### Mean nearest-neighbour distance and net spin moment per atom of crystals with the cubic perovskite structure

For 13 crystals with the cubic perovskite structure, the mean nearest-neighbour distance and net spin moment per atom were calculated with PBE, using VASP 6.6.1, and are listed in the table.

```
crystal  mean nearest-neighbour distance (Å)  net moment per atom (μB)
GdAlO3                                 2.023                       1.4
RbEuCl3                                3.052                       1.4
MnTlF3                                 2.329                       1.0
LaMnO3                                 2.112                       0.7
NdGaO3                                 2.100                       0.6
LaCrO3                                 2.110                       0.6
LaFeO3                                 2.094                       0.6
LaFeTe3                                2.821                       0.5
SrRuS3                                 2.572                       0.5
SrCoO3                                 2.076                       0.5
RuBiO3                                 2.155                       0.2
RbNiF3                                 2.232                       0.0
RbFeF3                                 2.283                       0.0
```

The mean nearest-neighbour distance is largest for RbEuCl3 and smallest for GdAlO3, with values of 3.052 Å and 2.023 Å. There is no clear connection between the net spin moment per atom and the mean nearest-neighbour distance of these crystals.